## Crystals that contain antimony, with calculated Debye temperature, Poisson's ratio and longitudinal speed of sound

Listed below are 9 crystals that contain antimony together with their Debye temperature, Poisson's ratio and longitudinal speed of sound. The values come from PET-OMAD-S calculations performed in UPET 0.3.1.

```
crystal,structure,elastic Debye temperature (K),Poisson's ratio,longitudinal speed of sound (km/s)
TaRuSb,half-Heusler,279.09,0.3628,4.80
In2SbP3,P-6m2,253.24,0.3463,4.32
GaHgSbTe,R3m,172.87,0.3132,3.14
Mg3SbAs,C2/m,269.07,0.3121,4.42
LaAuSb2,P4/nmm,201.35,0.3092,3.38
AlIn2Sb3,P3m1,220.15,0.2794,3.83
Ga3Sb2As,P3m1,256.40,0.2627,4.07
IrSb3,Im-3,281.51,0.2595,4.36
GaAlSb2,F-43m,256.51,0.2577,4.16
```

The highest Poisson's ratio in the table belongs to TaRuSb (0.3628), and the lowest to GaAlSb2 (0.2577). In this set of crystals, the Poisson's ratio shows no clear dependence on the longitudinal speed of sound. Although their longitudinal speeds of sound are almost equal, at 4.32 km/s and 4.36 km/s, In2SbP3 and IrSb3 differ markedly in Poisson's ratio: 0.3463 against 0.2595. A mean Poisson's ratio of 0.2779 is found for the 3 crystals that contain gallium, against 0.3115 for all other entries.